Calculated band gaps of crystals that contain sulfur

This table brings together 10 crystals that contain sulfur and reports their band gaps, which we compute with PBE+D3(BJ) in VASP 6.6.1. The mean atomic mass in the table follows from the formula and not from the calculations.

```
crystal            mean atomic mass (u)  band gap (eV)
Pt3SnSe2S6 (P3m1)                    88          0.000
HfSnTe2S2 (P3m1)                    103          0.000
Ta3SnS8 (Imm2)                       77          0.000
Ti2NbReS8 (P3m1)                     53          0.000
ZrSeS (P-6m2)                        67          0.000
InBiTe2S (Cm)                       122          0.234
Hf5Se7S3 (Cm)                       103          0.426
MoS2 (R3m)                           53          0.772
CdS5 (Pmn2_1)                        45          0.955
SbAsS2I2 (Pmc2_1)                    86          1.278
```

Of the crystals in the table, 3 contain tin. Their mean band gap is 0.000 eV, against 0.524 eV for the remainder. Across the table, the band gap and the mean atomic mass appear unrelated. The calculations say nothing about whether each of these crystals can be made, and some remain purely on paper.